### Table of longitudinal speed of sound, elastic constant C33, maximum zone-centre phonon frequency without LO shift and elastic constant C12 for crystals of space group P3m1

Calculations with MACE-MPA-0+D3(BJ) in MACE were carried out for 16 crystals of space group P3m1, and the resulting longitudinal speed of sound, elastic constant C33, maximum zone-centre phonon frequency without LO shift and elastic constant C12 are tabulated below.

| crystal | longitudinal speed of sound (km/s) | C33 (GPa) | max. phonon at Γ, no LO shift (cm⁻¹) | C12 (GPa) |
|---|---|---|---|---|
| CdHgSeS | 3.16 | 80.59 | 237 | 44.6 |
| AlIn3Bi4 | 2.73 | 66.62 | 243 | 33.9 |
| Zn3Cd3Se5S | 3.85 | 107.72 | 306 | 45.4 |
| Mg3ZnSe4 | 4.54 | 90.74 | 332 | 44.0 |
| Zn2PI | 3.32 | 55.56 | 342 | 47.7 |
| MgZnCdS3 | 4.89 | 109.72 | 366 | 48.8 |
| AlIn2AsP2 | 5.08 | 135.21 | 373 | 54.8 |
| Mg2Zn3HgS6 | 4.82 | 116.91 | 381 | 54.7 |
| AlGa2AsP2 | 5.98 | 158.89 | 426 | 61.9 |
| GaBSbP | 5.18 | 155.42 | 447 | 68.2 |
| Al5InP6 | 7.06 | 170.92 | 453 | 72.3 |
| LuYO3 | 5.47 | 196.94 | 504 | 154.0 |
| La5YO9 | 4.96 | 127.01 | 512 | 125.6 |
| ScAlInN3 | 8.05 | 420.83 | 634 | 154.5 |
| YScAlN3 | 8.44 | 408.29 | 668 | 131.2 |
| Si7SnC8 | 10.20 | 509.57 | 874 | 129.8 |

The elastic constant C33 mostly increases along with the longitudinal speed of sound. Mg3ZnSe4 does not follow this tendency. Compared with Zn3Cd3Se5S, it has the higher longitudinal speed of sound (4.54 km/s against 3.85 km/s), but the lower elastic constant C33 (90.74 GPa against 107.72 GPa).

Crystals that contain selenium, 3 in number, have a mean longitudinal speed of sound of 3.85 km/s. For the others the mean is 5.86 km/s. The highest longitudinal speed of sound in the table is found for Si7SnC8 (10.20 km/s), the lowest for AlIn3Bi4 (2.73 km/s).